# Data on point defects in crystals that contain potassium: change in volume per atom and maximum atomic spin moment

Listed here are 6 point defects in crystals that contain potassium with their change in volume per atom and maximum atomic spin moment. All values were calculated with PBEsol in VASP.

```
crystal   crystal structure                                                             defect  change in volume (%)  max. spin moment of an atom (μB)
K2NiO2               I4/mmm  Ca-doped, −1% biaxial strain in the (001) plane, cell of 25 atoms                 -1.94                              1.13
Rb2KVF6               Fm-3m                                                            8.33% O                 -0.54                              1.84
KLaTi2O6             P4/mmm                                          N-doped, cell of 40 atoms                  0.56                              0.39
K2WO4                  C2/m                                         Nb-doped, cell of 28 atoms                  0.91                              0.22
K2S            antifluorite                                          P-doped, cell of 24 atoms                  1.71                              0.32
KCrAs2S7                 C2                                         Br-doped, cell of 33 atoms                  1.75                              2.61
```

For maximum atomic spin moment, the extremes are Br-doped KCrAs2S7 with 2.61 μB and Nb-doped K2WO4 with 0.22 μB. No clear connection between maximum atomic spin moment and change in volume per atom appears in these data. A mean maximum atomic spin moment of 0.58 μB holds for the 3 crystals that contain oxygen, against 1.59 μB for all others.